## Crystals of four elements: calculated band gap and effective hole mass

The table below gives the band gap and effective hole mass for 8 crystals of four elements. All values were obtained from RPBE calculations carried out in SIESTA 5.4.2.

| crystal | band gap (eV) | hole mass (mₑ) |
|---|---|---|
| HfTiSi2O8 (Immm) | 1.3 | 1.889 |
| Mg2C2S3O3 (C2) | 2.4 | 4.243 |
| ZrHfPb2O6 (P4mm) | 2.3 | 0.646 |
| RbPb2PBr2 (P-6m2) | 0.4 | 0.534 |
| AlGaInN3 (Imm2) | 1.0 | 0.555 |
| Ta2NbVO10 (Pm) | 1.5 | 2.240 |
| K2CuBiBr6 (Fm-3m) | 0.7 | 0.450 |
| HfSi2SnO8 (Pmmm) | 1.3 | 2.167 |

- With a band gap of 2.4 eV, Mg2C2S3O3 stands at the upper end of the range, while RbPb2PBr2, at 0.4 eV, marks the lower end.
- A larger effective hole mass is, for most of the crystals, accompanied by a larger band gap.
- For HfSi2SnO8 and ZrHfPb2O6 the trend is reversed: HfSi2SnO8 has the larger effective hole mass of the two (2.167 mₑ against 0.646 mₑ), while its band gap is smaller (1.3 eV against 2.3 eV).
- Averaged over the 5 crystals that contain oxygen, the band gap is 1.8 eV, against 0.7 eV for the others.